Crystals of space group P-3m1: mean nearest-neighbour distance and density

We ran PBE calculations in VASP on 6 crystals of space group P-3m1, and what you see in the table are the resulting mean nearest-neighbour distance and density. The mean atomic mass isn't something we calculated. It follows directly from the formula.

| crystal | mean nearest-neighbour distance (Å) | mean atomic mass (u) | density (g/cm³) |
|---|---|---|---|
| CsRb2Sn3Br9 | 3.1387 | 91.9 | 3.757 |
| MgZn5O6 | 2.1568 | 37.3 | 6.126 |
| In2O3 | 2.1809 | 55.5 | 7.095 |
| Ni2Ag3 | 2.5635 | 88.2 | 8.909 |
| In2CuAu | 2.7074 | 122.5 | 9.544 |
| ZrTa5C6 | 2.2468 | 89.0 | 12.859 |

- Among these crystals, CsRb2Sn3Br9 has the largest mean nearest-neighbour distance, 3.1387 Å, while MgZn5O6 has the smallest, 2.1568 Å.
- A crystal with a higher mean atomic mass here usually also has a larger mean nearest-neighbour distance, though it isn't a strict rule.
- Not every crystal fits, though. In2CuAu has a mean atomic mass of 122.5 u against 91.9 u for CsRb2Sn3Br9, but its mean nearest-neighbour distance, at 2.7074 Å, is smaller than the 3.1387 Å of CsRb2Sn3Br9.